### Mean nearest-neighbour distance, density and maximum zone-centre phonon frequency without LO shift in a set of crystals that contain tungsten

Using UPET 0.3.1 with PET-MAD-S 1.6, the mean nearest-neighbour distance, density and maximum zone-centre phonon frequency without LO shift of 15 crystals that contain tungsten were calculated, and they are listed in the following table. The mean atomic mass is taken from the formula, so it is not an output of the calculations.

| crystal | structure | mean nearest-neighbour distance (Å) | density (g/cm³) | max. phonon at Γ, no LO shift (cm⁻¹) | mean atomic mass (u) |
|---|---|---|---|---|---|
| TaW6 | I4/mmm | 2.75 | 18.810 | 198.20 | 183 |
| Ta2WMo2 | C2/m | 2.76 | 14.770 | 200.15 | 148 |
| V3W5 | Im-3m | 2.69 | 14.845 | 270.67 | 134 |
| W5Se8 | C2/m | 2.51 | 10.025 | 287.96 | 119 |
| TaW2SiGe5 | Cm | 2.68 | 11.493 | 312.06 | 104 |
| TiAl6W | P4/mmm | 2.68 | 5.406 | 381.78 | 49 |
| WMoSi3Ge | Pm | 2.58 | 8.803 | 440.77 | 73 |
| WSi2 | I4/mmm | 2.60 | 9.963 | 447.03 | 80 |
| WMoAsP3 | Cm | 2.32 | 8.055 | 451.80 | 75 |
| Ti4WC2N3 | R3m | 2.12 | 7.414 | 644.87 | 44 |
| Ti2V2WC5 | R3m | 2.12 | 7.522 | 708.98 | 44 |
| Ta2NbWO8 | P2/m | 2.00 | 9.169 | 714.53 | 64 |
| WPbO5 | Pc | 1.89 | 8.125 | 838.47 | 67 |
| W3MoO12 | Pmm2 | 1.81 | 6.235 | 1017.25 | 52 |
| WO3 | P4/nmm | 1.82 | 6.929 | 1022.94 | 58 |

As a tendency, the mean nearest-neighbour distance decreases as the maximum zone-centre phonon frequency without LO shift increases, so crystals with a higher maximum zone-centre phonon frequency without LO shift mostly show a smaller mean nearest-neighbour distance. TiAl6W and W5Se8 break the pattern. The maximum zone-centre phonon frequency without LO shift is 381.78 cm⁻¹ for TiAl6W and 287.96 cm⁻¹ for W5Se8, yet the mean nearest-neighbour distance of TiAl6W, 2.68 Å, is larger than the 2.51 Å of W5Se8. Grouping the crystals shows that the 4 which contain oxygen reach a mean maximum zone-centre phonon frequency without LO shift of 898.30 cm⁻¹, against 394.93 cm⁻¹ for the others.